Table of work function and density of states near the Fermi level for films that contain sulfur

Listed here are 10 films that contain sulfur with their work function and density of states near the Fermi level, as calculated with PBEsol in VASP 6.6.1.

```
crystal          crystal structure                     film  work function (eV)  DOS within 0.2 eV of the Fermi level (states/eV per atom)
Ge3Sn3S4O8(010)                  –    7 Å, S at the surface                5.61                                                      0.064
Ru2SO3(100)                      –    9 Å, S at the surface                5.45                                                      0.681
Au3TeS2(10-10)                   –  10 Å, Te at the surface                5.08                                                      0.877
Pd4S(001)                  P-42_1c                   11.1 Å                4.79                                                      0.595
Ti3S4(0001)                 P6_3/m                    8.4 Å                4.51                                                      0.763
Ti9S2O7(10-11)                   –    7 Å, S at the surface                4.37                                                      0.700
BaNiS2(100)                 P4/nmm                    4.3 Å                4.02                                                      0.897
CeTiS2(11-20)                 R-3m                    3.7 Å                2.95                                                      3.132
ScS(110)                 rock salt                    5.5 Å                2.93                                                      0.637
NaMoSO(11-20)                  R3m                    7.6 Å                2.73                                                      0.366
```

In this table the density of states near the Fermi level and the work function show no clear relation. The largest work function in the table belongs to Ge3Sn3S4O8(010) (5.61 eV), the smallest to NaMoSO(11-20) (2.73 eV).